### Crystals that contain aluminium, elastic constant C44, estimated Vickers hardness and Poisson's ratio

Table of elastic constant C44, estimated Vickers hardness and Poisson's ratio, calculated with PBE in VASP 6.6.1, covering 10 crystals that contain aluminium.

```
crystal    structure  C44 (GPa)  estimated Vickers hardness (GPa)  Poisson's ratio
AlGa4P5          I-4         64                               7.6           0.2337
AlN         wurtzite        112                              18.3           0.2414
Al3SbAs2        P3m1         31                               5.3           0.2538
Al4Sb3As       P-43m         39                               4.7           0.2560
Al4InSb5         R3m         23                               4.1           0.2585
Al2SbP          P3m1         28                               5.2           0.2621
AlIn2SbP2      I-4m2         34                               4.3           0.2827
Al3PN2          P3m1         54                               9.2           0.2901
AlIn2N3        I-4m2         94                              10.2           0.2952
AlGaPN           R3m         52                               6.9           0.3038
```

AlGaPN has the highest Poisson's ratio, at 0.3038. AlGa4P5 has the lowest, at 0.2337. The Poisson's ratio does not follow the elastic constant C44 in any obvious way across these crystals. The 4 crystals that contain nitrogen have a mean Poisson's ratio of 0.2826, the others one of 0.2578.